# Maximum atomic spin moment and maximum gap near the Fermi level computed for point defects in crystals that contain strontium

This entry recorded the maximum atomic spin moment and maximum gap near the Fermi level of 9 point defects in crystals that contain strontium. All values were calculated at the PBE+U level with SIESTA 5.4.2. Structural relaxation had been carried out earlier with a different method, PBE.

| crystal | crystal structure | defect | max. spin moment of an atom (μB) | max. gap near the Fermi level (eV) |
|---|---|---|---|---|
| SrMn2O4 | I4_1/a | Zn-doped, cell of 28 atoms | 3.79 | 2.2 |
| BaSrTi2O6 | R3m | Ti vacancy (site 2 of 2), cell of 29 atoms | 0.92 | 1.6 |
| SrCu3Sn4O12 | Im-3 | Ag-doped, cell of 40 atoms | 0.67 | 1.0 |
| Sr5ZrTi4O15 | R-3m | Ti vacancy (site 2 of 2), cell of 24 atoms | 0.54 | 2.6 |
| BaSr2Ti3O9 | Cmmm | O vacancy (site 2 of 4), cell of 29 atoms | 0.44 | 1.4 |
| SrTiO3 | cubic perovskite | H interstitial, cell of 41 atoms | 0.42 | 0.9 |
| SrCu2O2 | I4_1/amd | N-doped, cell of 30 atoms | 0.40 | 1.6 |
| SrTi2PbO6 | P4mm | 12.5% Bi | 0.18 | 1.4 |
| Ba2SrTi3O9 | P3m1 | Bi-doped, cell of 30 atoms | 0.16 | 1.9 |

No crystal in the table exceeded the Ti vacancy in Sr5ZrTi4O15 in maximum gap near the Fermi level, which came to 2.6 eV, and none fell below the H interstitial in SrTiO3, at 0.9 eV. In these data, the maximum atomic spin moment did not follow the maximum gap near the Fermi level in any recognisable way.